# Table of minimum optical phonon frequency and transverse speed of sound for crystals of space group P-6m2

Calculations with PET-OMAD-S in UPET give the minimum optical phonon frequency and transverse speed of sound of the 11 crystals of space group P-6m2 listed below.

```
crystal,min. optical phonon at Γ (cm⁻¹),transverse speed of sound (km/s)
VW3N4,74.10,3.28
Zr5MoN6,76.57,4.08
Cs2GeCS,23.44,1.86
Mo2AsN,162.84,3.63
Li6GaCu,69.69,1.99
Mo2AsP,181.30,3.54
ZrAlWC,65.24,3.35
Li5Hg,47.13,1.31
Ta2NbCN2,116.92,3.72
HfAlWC,57.84,3.03
NbMo2CN2,162.53,4.67
```

The transverse speed of sound ranges from 1.31 km/s for Li5Hg to 4.67 km/s for NbMo2CN2. In general, the transverse speed of sound is higher where the minimum optical phonon frequency is higher, though not in every case.

Compare Mo2AsP with Zr5MoN6: a higher minimum optical phonon frequency for Mo2AsP (181.30 cm⁻¹ against 76.57 cm⁻¹) comes with a lower transverse speed of sound (3.54 km/s against 4.08 km/s). Among the 5 crystals that contain nitrogen, the mean transverse speed of sound is 3.88 km/s. The other crystals give a mean of 2.51 km/s. Some of the crystals listed exist only on paper. The calculations do not tell which of them can be made.